For 10 crystals that contain oxygen I calculated the band gaps with r2SCAN, using VASP 6.6.1, and collected the results below. All structures come from an earlier relaxation with PBEsol. The mean atomic mass is simply taken from each formula and isn't part of the calculated results.

```
crystal    structure  mean atomic mass (u)  band gap (eV)
Ce2CuO4       I4/mmm                    58          0.000
HfW2GeO8      P4/mmm                    62          0.000
HfPbO3          I4/m                    87          2.764
Zr2SiO3        P-6m2                    43          0.000
MgZrB2O6         R-3                    23          4.898
Li2Ge2O5        Ccc2                    27          3.989
KCaHfNbO6      F-43m                    45          2.966
TiAlBi2O6       C2/m                    59          0.000
Si3GeO8           P3                    24          5.212
KLaTiO4       P4/nmm                    41          2.877
```

As a rule, though with exceptions, the band gap is smaller where the mean atomic mass is higher. HfPbO3 and Ce2CuO4 go against this. HfPbO3 has the higher mean atomic mass of the two (87 u against 58 u), yet its band gap is larger: 2.764 eV against 0.000 eV.